## Calculated mean nearest-neighbour distance and band gap of crystals of three elements

Listed below are 8 crystals of three elements together with their mean nearest-neighbour distance and band gap, as calculated with HSE06 using the unnamed code.

```
crystal  structure  mean nearest-neighbour distance (Å)  band gap (eV)
TiTaSi4       F222                                 2.53            0.0
CeSnO4      P4/nmm                                 2.25            2.3
AlNiCu        Imma                                 2.46            0.0
BaTiSe3       P4mm                                 2.65            0.0
ZrTi2O        Cmmm                                 2.13            0.0
SrTiO3         R3m                                 2.05            3.6
SrTiO3      I4/mcm                                 2.10            3.4
Y3NbO7        Cmcm                                 2.08            4.5
```

The table shows a tendency for the band gap to be smaller in crystals whose mean nearest-neighbour distance is larger. The comparison of CeSnO4 with ZrTi2O departs from the trend: the mean nearest-neighbour distance is 2.25 Å for CeSnO4 and 2.13 Å for ZrTi2O, but the band gap is 2.3 eV and 0.0 eV, so CeSnO4 has the larger value.